The table below lists the density of states near the Fermi level, formation energy and mean nearest-neighbour distance of 8 crystals that contain oxygen, calculated with PBE+rVV10L in VASP. The mean atomic mass listed in the table follows from the composition and requires no calculation.

```
crystal    structure  DOS within 0.2 eV of the Fermi level (states/eV per atom)  formation energy (eV/atom)  mean nearest-neighbour distance (Å)  mean atomic mass (u)
HfNbO4         P-4m2                                                      0.683                       -2.94                               2.0631                  55.9
Ba2TiRuO6      Fm-3m                                                      0.244                       -2.57                               2.1641                  52.0
Sr2TiRuO6       I4/m                                                      0.574                       -2.57                               2.1118                  42.0
Ca2TiRuO6       I4/m                                                      0.248                       -2.55                               2.0523                  32.5
HfWO4         P4/mmm                                                      0.742                       -2.49                               2.1451                  71.1
TiRuPb2O6       I4/m                                                      0.590                       -1.73                               2.1114                  65.9
TiTeO           P3m1                                                      0.654                       -1.71                               2.2801                  63.8
IrTeO           P3m1                                                      1.068                       -0.02                               2.3634                 111.9
```

Crystals with a higher density of states near the Fermi level tend to have a higher mean atomic mass as well. An exception is HfNbO4: its density of states near the Fermi level (0.683 states/eV per atom) is higher than that of TiRuPb2O6 (0.590 states/eV per atom), yet its mean atomic mass (55.9 u) is lower than that of TiRuPb2O6 (65.9 u). The density of states near the Fermi level is highest for IrTeO (1.068 states/eV per atom) and lowest for Ba2TiRuO6 (0.244 states/eV per atom). For the 4 crystals that contain ruthenium, the mean density of states near the Fermi level amounts to 0.414 states/eV per atom. The remaining crystals average 0.787 states/eV per atom.